Calculated gap between filled and empty levels and maximum atomic spin moment of 13 point defects in crystals that contain silicon (PBE0@PBE, GPAW). Geometries come from a prior relaxation with PBEsol.

| crystal | crystal structure | defect | gap between filled and empty levels (eV) | max. spin moment of an atom (μB) |
|---|---|---|---|---|
| Si3CO8 | C2 | H interstitial, cell of 25 atoms | 4.2 | 0.27 |
| SiGeO4 | P2_1 | N-doped, cell of 24 atoms | 3.8 | 0.30 |
| Si3N4 | P31c | C-doped, cell of 28 atoms | 3.3 | 0.23 |
| ZnSiO3 | Imm2 | N-doped, cell of 30 atoms | 3.2 | 0.26 |
| Si5GeN8 | I-4 | 6.25% C | 3.0 | 0.23 |
| MgZnSiO4 | I2_12_12_1 | Si vacancy, cell of 27 atoms | 2.8 | 0.46 |
| Si3Ge3N8 | Pm | C-doped, cell of 28 atoms | 2.7 | 0.23 |
| SiGe5N8 | Pm | C-doped, cell of 28 atoms | 2.4 | 0.24 |
| SiO2 | P4_12_12 | Bi-doped, cell of 24 atoms | 2.4 | 0.18 |
| Si2N2O | Cmc2_1 | Sb-doped, cell of 30 atoms | 2.3 | 0.19 |
| SnSiO4 | C222_1 | 12.5% Cl | 2.1 | 0.25 |
| Si2P2S | Cmc2_1 | P vacancy, cell of 29 atoms | 1.4 | 0.18 |
| Cs2SiAs2 | Ibam | As-on-Si antisite, cell of 30 atoms | 1.0 | 0.06 |

The maximum atomic spin moment is largest for the Si vacancy in MgZnSiO4 (0.46 μB) and smallest for the As-on-Si antisite in Cs2SiAs2 (0.06 μB). On the whole, the gap between filled and empty levels is larger where the maximum atomic spin moment is larger.

The Si vacancy in MgZnSiO4 is an exception: its maximum atomic spin moment is larger than that of C-doped Si3N4 (0.46 μB against 0.23 μB), yet its gap between filled and empty levels is smaller (2.8 eV against 3.3 eV). The 7 crystals that contain oxygen have a mean maximum atomic spin moment of 0.27 μB, the others one of 0.20 μB.